**Outward shift of the neighbours and defect formation energy for point defects in crystals that contain carbon**

The table below lists the outward shift of the neighbours and defect formation energy of 7 point defects in crystals that contain carbon. All values were calculated with PBEsol in VASP.

```
crystal    crystal structure                                                      defect  mean outward shift of neighbours (Å)  defect formation energy (eV)
LaCI                       –                         La vacancy, sheet, cell of 23 atoms                                   0.2                          4.75
NbVC2                  P-6m2                                 V vacancy, cell of 35 atoms                                   0.2                          4.59
GeSiC2                 P-4m2  Ge-on-C antisite (next to 2 Ge and 2 Si), cell of 32 atoms                                   0.3                          3.67
Zr3HfC4               P4/mmm                  C vacancy (next to 6 Zr), cell of 31 atoms                                   0.1                          1.25
Si2GeSnC2                 Cm         C vacancy (next to 3 Si and 1 Sn), cell of 35 atoms                                  -0.1                          0.92
TiTaC2                  R-3m                         Ta-on-Ti antisite, cell of 28 atoms                                   0.0                          0.55
TaSiC2                P6_3mc                         Si-on-Ta antisite, cell of 32 atoms                                  -0.2                         -0.07
```

As a general tendency, the outward shift of the neighbours is larger where the defect formation energy is higher. Here is one case that does not fit: the defect formation energy is 4.75 eV for the La vacancy in LaCI and 3.67 eV for the Ge-on-C antisite in GeSiC2, while the outward shift of the neighbours is 0.2 Å for the La vacancy in LaCI and 0.3 Å for the Ge-on-C antisite in GeSiC2, so the La vacancy in LaCI has the smaller outward shift of the neighbours of the two. Of all the crystals in the table, the Ge-on-C antisite in GeSiC2 has the largest outward shift of the neighbours, 0.3 Å, and the Si-on-Ta antisite in TaSiC2 has the smallest, -0.2 Å. For these defect energies, the defects are neutral and the atoms are exchanged with the pure elements.